### Sommerfeld coefficient and maximum instantaneous d-shell moment of crystals of space group I4_1/amd that contain boron

For 6 crystals of space group I4_1/amd that contain boron, the table gives the Sommerfeld coefficient and maximum instantaneous d-shell moment that PBEsol+DMFT calculations in w2dynamics 1.1.5 on the bands of Quantum ESPRESSO 7.5 yield. r2SCAN provides the relaxed crystal structures that these calculations start from. The DMFT results are for the paramagnetic state at 600 K.

| crystal | Sommerfeld coefficient γ (mJ/(K²·mol of atoms)) | max. instantaneous moment of a d shell (μB) |
|---|---|---|
| TiB2 | 0.104 | 1.6 |
| MoB | 0.817 | 1.7 |
| NbB2 | 0.828 | 1.7 |
| TiB | 1.262 | 1.6 |
| CrB | 1.489 | 1.9 |
| MnB | 16.718 | 2.3 |

In most cases, a crystal with a larger maximum instantaneous d-shell moment also shows a larger Sommerfeld coefficient. MoB runs against this tendency: its maximum instantaneous d-shell moment is larger than that of TiB (1.7 μB against 1.6 μB), yet its Sommerfeld coefficient is smaller (0.817 mJ/(K²·mol of atoms) against 1.262 mJ/(K²·mol of atoms)).